All values in the table are calculated results: the formation energy, density, lattice parameter c and band gap of 12 crystals of space group I422 that contain tellurium, obtained with PBEsol in VASP.

```
crystal     formation energy (eV/atom)  density (g/cm³)  c (Å)  band gap (eV)
BaAl2Te4                        -0.857            4.898  6.657          1.380
SrAl2Te4                        -0.803            4.831  6.649          1.293
KNaAl2Te4                       -0.697            4.387  6.848          1.422
NaLiIn2Te4                      -0.517            5.497  7.076          0.451
NaGa2TlTe4                      -0.452            6.392  6.769          0.778
Al2PbTe4                        -0.373            5.910  6.652          0.833
GaIn3Te4                        -0.213            6.527  7.045          0.000
Al3GaTe4                        -0.207            5.193  6.582          0.000
AlGaIn2Te4                      -0.110            6.232  7.014          0.000
NaAgB2Te4                        0.105            6.146  6.037          0.000
NaAuB2Te4                        0.170            7.043  5.994          0.000
NaCuB2Te4                        0.205            6.010  5.987          0.000
```

NaCuB2Te4 comes out with the highest formation energy in the table, 0.205 eV/atom, while BaAl2Te4 has the lowest, -0.857 eV/atom. Most of the time, the crystals whose band gap is larger are the ones whose formation energy is lower. This does not hold for Al2PbTe4 and NaLiIn2Te4, though: the band gap of Al2PbTe4 is larger (0.833 eV compared with 0.451 eV), yet its formation energy is higher than that of NaLiIn2Te4 (-0.373 eV/atom compared with -0.517 eV/atom). The 3 crystals that contain boron have a mean formation energy of 0.160 eV/atom, compared with -0.470 eV/atom for the others. Along NaCuB2Te4 0.205 eV/atom, NaAgB2Te4 0.105 eV/atom, NaAuB2Te4 0.170 eV/atom, where one element moves down its group of the periodic table, the formation energy changes direction rather than rising or falling throughout.